Calculations with MACE-MPA-0, carried out in MACE, provide the distance to the site's neighbours and change in volume per atom of the 15 point defects in crystals that contain sulfur listed below.

```
crystal	crystal structure	defect	mean distance to neighbours (Å)	change in volume (%)
TiS	NiAs type	Pb-doped, cell of 36 atoms	2.71	3.511
FeS2	Pnnm	Sb-doped, cell of 24 atoms	2.43	2.800
HfSn3S8	R-3m	6.25% Cl	2.78	2.226
ZrSO	P2_13	Sb-doped, cell of 24 atoms	3.09	2.039
Pb2SeS	P4/nmm	Sb-doped, cell of 32 atoms	3.11	1.304
Pb3SeS2	I4/mmm	Bi-doped, cell of 30 atoms	3.15	1.252
Mn2SiS4	Pnma	Au-doped, cell of 28 atoms	2.76	1.152
Be5SO4	R3m	Se-doped, cell of 40 atoms	2.16	1.073
Cu2HgSnS4	I-42m	Pb-doped, cell of 32 atoms	2.62	0.975
Cu2HgSiS4	Pmn2_1	In-doped, cell of 32 atoms	2.58	-0.171
ScS	R-3m	6.25% Ti, +3% biaxial strain in the (111) plane	2.60	-0.525
ZnS	wurtzite	12.5% Fe	2.33	-0.665
MgCd3S4	R3m	Cu-doped, cell of 32 atoms	2.39	-0.952
Cu3AsS4	I-42m	N-doped, cell of 32 atoms	1.91	-3.485
SnS2	Fd-3m	25% Fe	2.29	-5.229
```

- Of the crystals in the table, Pb-doped TiS has the largest change in volume per atom, at 3.511 %, and SnS2 with 25% Fe has the smallest, at −5.229 %.
- A tendency is apparent: where the change in volume per atom is larger, the distance to the site's neighbours is usually larger as well.
- One exception is Pb-doped TiS, compared with Bi-doped Pb3SeS2. Although the change in volume per atom of Pb-doped TiS is larger (3.511 % against 1.252 %), its distance to the site's neighbours (2.71 Å) is smaller than that of Bi-doped Pb3SeS2 (3.15 Å).